Crystals of space group R-3c that contain sulfur compared by density and lattice parameter a

Below are calculated values of density and lattice parameter a for 7 crystals of space group R-3c that contain sulfur. The calculations used PET-OMat-S in UPET 0.3.1. The column of mean atomic mass comes from the formula, not from the calculations.

```
crystal  mean atomic mass (u)  density (g/cm³)  a (Å)
SO3                      20.0              4.1  4.415
Mn2S3                    41.2              4.5  5.825
Ga2S3                    47.1              4.2  6.222
Lu2S3                    89.2              6.2  6.736
TeS3                     55.9              4.2  6.686
Al2S3                    30.0              2.8  6.080
In2S3                    65.2              4.7  6.669
```

Where the lattice parameter a is larger, the mean atomic mass is mostly higher too. TeS3 and In2S3 do not fit the tendency. The lattice parameter a is 6.686 Å for TeS3 and 6.669 Å for In2S3. The mean atomic mass is 55.9 u for TeS3 and 65.2 u for In2S3, so the mean atomic mass of TeS3 is lower.

Lu2S3 has the largest lattice parameter a in the table, at 6.736 Å. SO3 has the smallest, at 4.415 Å. In the series Al2S3 6.080 Å, Ga2S3 6.222 Å, In2S3 6.669 Å, one element moves down its group of the periodic table. The lattice parameter a rises at each step. A similar lattice parameter a does not mean a similar mean atomic mass. Lu2S3 has 6.736 Å and 89.2 u, while TeS3 has 6.686 Å and 55.9 u.